## Band gaps across crystals with the wurtzite structure

The table lists the band gaps of 10 crystals with the wurtzite structure, calculated with PBE0 in VASP. Prior to these calculations, all structures were relaxed using PBE. The mean atomic mass requires no calculation beyond the formula and is given for reference.

```
crystal  band gap (eV)  mean atomic mass (u)
SiGe             1.671                 50.36
HgS              1.091                116.33
GaN              3.653                 41.87
AlP              3.427                 28.98
BN               7.331                 12.41
GaP              2.780                 50.35
InP              1.918                 72.90
AlN              6.114                 20.49
BP               2.462                 20.89
MgS              5.154                 28.18
```

- The largest band gap in the table belongs to BN (7.331 eV). The smallest belongs to HgS (1.091 eV).
- As a rule, though not without exception, the crystals with a higher mean atomic mass show a smaller band gap.
- The tendency does not hold for GaN compared with BP. Although the mean atomic mass of GaN is higher, 41.87 u as opposed to 20.89 u, its band gap of 3.653 eV is larger than the 2.462 eV of BP.
- Along BN 7.331 eV, AlN 6.114 eV, GaN 3.653 eV, the band gap declines consistently as the varying element descends its group.